Computed densities of states near the Fermi level of crystals of three elements

The following table gives the densities of states near the Fermi level for 15 crystals of three elements. These values come from PBEsol calculations carried out in GPAW. Mean atomic masses are obtained from the formula and are not results of the calculations.

```
crystal   structure  mean atomic mass (u)  DOS within 0.2 eV of the Fermi level (states/eV per atom)
NbAlRu2     Heusler                 80.51                                                      0.084
CrGaF5         Immm                 30.96                                                      0.176
MgAl2Cu        Cmcm                 35.45                                                      0.273
Cu4AgPt          Pm                 92.86                                                      0.296
TiMoB4         Pmmm                 31.18                                                      0.336
ZrHfW4        F-43m                167.51                                                      0.429
Al3NiCu2       Fmm2                 44.46                                                      0.432
Al5CoNi4     P4/mmm                 42.86                                                      0.473
InAg2Ge     Heusler                100.80                                                      0.479
VAlO3           R32                 25.18                                                      0.496
MgSiSb2        R-3m                 73.98                                                      0.514
TiNiSi4        Amm2                 36.48                                                      0.557
PdPt3Mo2       Pmm2                147.26                                                      0.618
Sc2ZnPd     Heusler                 65.43                                                      0.640
NbCoB         P-62m                 54.22                                                      0.872
```

NbCoB has the highest density of states near the Fermi level in the table, and NbAlRu2 has the lowest density of states near the Fermi level. Ordering the crystals by density of states near the Fermi level does not produce a recognizable trend in the mean atomic mass. Al5CoNi4 and InAg2Ge are close in density of states near the Fermi level (0.473 states/eV per atom versus 0.479 states/eV per atom) but differ clearly in mean atomic mass (42.86 u versus 100.80 u).